For 8 crystals of space group P6_3mc, we calculated the density, volume per atom and band gap with WC in Quantum ESPRESSO 7.5, and the results are gathered in the table below.

| crystal | density (g/cm³) | volume per atom (Å³) | band gap (eV) |
|---|---|---|---|
| ZrSiC2 | 4.514 | 13.181 | 0.78 |
| YGaCO | 5.735 | 13.510 | 1.64 |
| CuCSN | 3.040 | 16.606 | 1.85 |
| ScAuGe | 9.523 | 18.282 | 0.00 |
| YInCO | 6.241 | 15.414 | 1.09 |
| HfSiC2 | 7.313 | 13.090 | 0.97 |
| YScCO | 4.451 | 15.097 | 1.24 |
| YAlCO | 4.509 | 13.248 | 1.35 |

Among these crystals, ScAuGe has the largest volume per atom, at 18.282 Å³, and HfSiC2 the smallest volume per atom, at 13.090 Å³. Knowing the volume per atom of a crystal here tells us little about its band gap. For YAlCO 13.248 Å³, YGaCO 13.510 Å³, YInCO 15.414 Å³, which differ only in one element from the same group, the volume per atom increases from each crystal to the next.